Listed below are the band gap and ionisation energy of 15 films with (100) faces, as calculated with PBEsol using GPAW 26.7.0.

| crystal | crystal structure | film | band gap (eV) | ionisation energy (eV) |
|---|---|---|---|---|
| SnSiO4(100) | I-4 | 5.3 Å | 2.51 | 7.728 |
| Ta2ZnO6(100) | P4_2/mnm | 4.7 Å | 3.48 | 7.600 |
| AlPS4(100) | I-4 | 11.1 Å | 1.89 | 6.456 |
| ZnCd2S3(100) | C2 | 12.0 Å | 1.68 | 6.022 |
| Zn2CdSeS2(100) | Imm2 | 5.9 Å | 1.87 | 5.764 |
| Al2GaAs3(100) | Imm2 | 8.0 Å | 1.02 | 5.267 |
| Cd2Hg3Te4Se(100) | Imm2 | 6.8 Å | 1.00 | 5.104 |
| GaIn2As3(100) | I-4m2 | 4.2 Å | 1.13 | 5.073 |
| In3AsN2(100) | Imm2 | 7.5 Å | 0.61 | 5.036 |
| Si2GeC(100) | Pmn2_1 | 9.9 Å | 0.35 | 4.902 |
| In3SbAs2(100) | I-4m2 | 8.9 Å | 0.67 | 4.704 |
| GePbSeS(100) | Pmn2_1 | 6.1 Å | 0.43 | 4.481 |
| Mg2SiSnN4(100) | I-4 | 4.7 Å | 0.86 | 4.446 |
| SiGe2(100) | C2/m | 11.9 Å, H-capped | 0.89 | 4.370 |
| GeTe(100) | – | 12 Å, Ge at the surface | 0.45 | 4.250 |

- In general, a larger band gap is accompanied by a higher ionisation energy.
- This trend is not followed by SiGe2(100) and Si2GeC(100). For SiGe2(100), the band gap is 0.89 eV and the ionisation energy is 4.370 eV, while for Si2GeC(100) they are 0.35 eV and 4.902 eV. Thus the band gap of SiGe2(100) is larger, but its ionisation energy is lower.
- A further exception is found for Mg2SiSnN4(100) and In3AsN2(100): Mg2SiSnN4(100) has the larger band gap of the two (0.86 eV against 0.61 eV), yet its ionisation energy (4.446 eV) is lower than that of In3AsN2(100) (5.036 eV).